The following table gives calculated values of mean nearest-neighbour distance and band gap for 11 crystals that contain potassium. The calculations were carried out in GPAW at the PBE+D3(BJ) level.

| crystal | mean nearest-neighbour distance (Å) | band gap (eV) |
|---|---|---|
| KGaSeS (P3m1) | 2.72 | 0.00 |
| KSn2 (cubic Laves) | 3.37 | 0.00 |
| K2Al2Se3S (P3m1) | 2.46 | 0.00 |
| K2CdH2Br2 (P4/mmm) | 2.58 | 0.40 |
| K3Sb (P6_3/mmc) | 3.49 | 0.50 |
| K2Na3CuSb2 (R3m) | 2.96 | 0.82 |
| K5CuSb2 (R-3m) | 3.13 | 0.99 |
| K2CaH2Cl2 (P4/mmm) | 2.61 | 3.50 |
| KI (rock salt) | 3.50 | 4.04 |
| KClO4 (F-43m) | 1.75 | 5.22 |
| KF (rock salt) | 2.67 | 6.19 |

Across this table, the band gap and the mean nearest-neighbour distance show no clear relation to each other. At the upper end of the mean nearest-neighbour distance values stands KI with 3.50 Å, and at the lower end stands KClO4 with 1.75 Å.